This table holds calculated density of states near the Fermi level and work function for 6 films that contain nitrogen. The method is vdW-DF-cx, the program SIESTA 5.4.2. The structures were relaxed beforehand with PBE.

| crystal | crystal structure | film | DOS within 0.2 eV of the Fermi level (states/eV per atom) | work function (eV) |
|---|---|---|---|---|
| CoN(110) | zinc blende | 6.0 Å | 0.8 | 5.07 |
| MoN(11-20) | P6_3/mmc | 4.3 Å | 0.5 | 4.03 |
| TiMoN2(10-10) | P-3m1 | 9.9 Å | 0.4 | 4.09 |
| NbN(11-20) | NiAs type | 9.0 Å | 0.4 | 3.71 |
| Zr2HfCN2(001) | Immm | 4.9 Å | 0.3 | 2.32 |
| Hf5CN4(110) | I4/m | 5.1 Å | 0.2 | 2.41 |

Density of states near the Fermi level and work function tend to rise together, with a higher density of states near the Fermi level mostly paired with a larger work function. One exception is MoN(11-20). Its density of states near the Fermi level is higher than that of TiMoN2(10-10), 0.5 states/eV per atom against 0.4 states/eV per atom, but its work function is smaller, 4.03 eV against 4.09 eV. Of all entries, CoN(110) has the highest density of states near the Fermi level (0.8 states/eV per atom) and Hf5CN4(110) the lowest (0.2 states/eV per atom).